**Crystals with the fcc structure: density and volume per atom**

Listed in this table are 11 crystals with the fcc structure, together with their density and volume per atom. All values were calculated with BLYP using VASP 6.6.1.

| crystal | density (g/cm³) | volume per atom (Å³) |
|---|---|---|
| C | 2.4 | 8.2 |
| Yb | 7.7 | 37.3 |
| Mn | 8.2 | 11.1 |
| Ir | 21.1 | 15.1 |
| Sn | 6.4 | 30.9 |
| Pb | 9.9 | 34.6 |
| Bi | 10.0 | 34.7 |
| Li | 0.6 | 19.9 |
| Hf | 12.8 | 23.2 |
| K | 0.9 | 76.3 |
| Pt | 19.4 | 16.7 |

For the crystals listed, knowledge of the density gives little indication of the volume per atom. Dividing the mean atomic mass by the volume per atom gives the density. When these are in u and Å³ respectively, a factor of 1.6605 converts the result to g/cm³.